The density, density of states near the Fermi level and mean nearest-neighbour distance of 15 crystals that contain ruthenium were calculated with PBE in GPAW, and the results are collected in the following table.

| crystal | structure | density (g/cm³) | DOS within 0.2 eV of the Fermi level (states/eV per atom) | mean nearest-neighbour distance (Å) |
|---|---|---|---|---|
| Rh2Ru3 | C2/m | 12.17 | 1.048 | 2.6446 |
| IrRu5 | R32 | 13.96 | 0.868 | 2.6626 |
| Al2NiAgRu | I4mm | 7.46 | 0.512 | 2.5249 |
| LaRu2Si2 | I4/mmm | 7.33 | 0.451 | 2.5730 |
| HfRuSi | half-Heusler | 9.25 | 1.293 | 2.6178 |
| CoRuB | Fmmm | 9.35 | 0.938 | 2.2286 |
| Ta3Ru5W2 | P2/m | 15.06 | 0.629 | 2.6392 |
| AlRu3 | Fm-3m | 9.76 | 0.919 | 2.6325 |
| V2RuRe | Heusler | 11.69 | 0.980 | 2.6181 |
| Ru4WMo3 | P-6m2 | 12.30 | 0.909 | 2.7367 |
| Al3Co2Ru | P4/mmm | 6.70 | 0.430 | 2.5132 |
| NiRuSi4 | R-3m | 5.24 | 0.349 | 2.3774 |
| Al6Cu2Ru | P-3m1 | 4.35 | 0.392 | 2.5084 |
| Zn4CuRu | P6/mmm | 8.56 | 0.429 | 2.5181 |
| AlCoRuSn | P4mm | 8.80 | 0.364 | 2.6265 |

Broadly speaking, the crystals with a higher density are also those with a larger mean nearest-neighbour distance, though the link is a tendency rather than a rule. One exception is CoRuB compared with LaRu2Si2. Its density of 9.35 g/cm³ exceeds the 7.33 g/cm³ of LaRu2Si2, while its mean nearest-neighbour distance of 2.2286 Å is smaller than the 2.5730 Å of LaRu2Si2. The density is highest for Ta3Ru5W2, at 15.06 g/cm³, and lowest for Al6Cu2Ru, at 4.35 g/cm³.